### Tabulated minimum direct gap, electron affinity and ionisation energy for films that contain oxygen

The following table gives the calculated minimum direct gap, electron affinity and ionisation energy of 10 films that contain oxygen. The calculations were carried out with PW91 in VASP 6.6.1. The geometries had been obtained in advance by relaxation with PBE.

\begin{tabular}{lrrrrr}
\hline
crystal & crystal structure & film & minimum direct gap (eV) & electron affinity (eV) & ionisation energy (eV) \\
\hline
Cu2O(111) & Pn-3m & 9.9 Å & 0.50 & 4.43 & 4.934 \\
HfO2(100) & Pca2\_1 & 13.2 Å & 4.14 & 2.95 & 7.093 \\
TaNO(010) & P2\_1/c & 10.1 Å & 0.67 & 2.63 & 3.301 \\
Ba2LaNbO6(010) & C2/m & 6.1 Å & 2.28 & 2.43 & 4.629 \\
MgCdO2(110) & P4/mmm & 6.9 Å & 1.87 & 3.87 & 4.331 \\
Ta2O5(010) & Cmmm & 19.7 Å & 1.93 & 4.74 & 5.676 \\
LiNbO3(11-20) & R3c & 10.4 Å & 3.15 & 3.60 & 6.741 \\
LuScO3(001) & C2/m & 17.6 Å & 3.92 & 2.37 & 6.152 \\
Li2TaSbO6(11-20) & R-3 & 10.4 Å & 2.26 & 4.91 & 7.176 \\
CdSO4(100) & Pmn2\_1 & 6.6 Å & 3.19 & 4.80 & 7.720 \\
\hline
\end{tabular}

The values of the minimum direct gap extend from 0.50 eV, obtained for Cu2O(111), up to 4.14 eV, obtained for HfO2(100). A tendency is seen for the ionisation energy to increase with the minimum direct gap: crystals with a larger minimum direct gap mostly show a higher ionisation energy. The tendency does not hold for LuScO3(001) and Li2TaSbO6(11-20). Here LuScO3(001) has the larger minimum direct gap (3.92 eV, against 2.26 eV for Li2TaSbO6(11-20)), but its ionisation energy, 6.152 eV, is lower than the 7.176 eV found for Li2TaSbO6(11-20). A further exception is provided by HfO2(100) and CdSO4(100). The larger minimum direct gap is found for HfO2(100) (4.14 eV against 3.19 eV), yet its ionisation energy of 7.093 eV is lower than the 7.720 eV obtained for CdSO4(100). Of the crystals listed, 3 contain tantalum. Their mean minimum direct gap is 1.62 eV, against 2.72 eV for the others.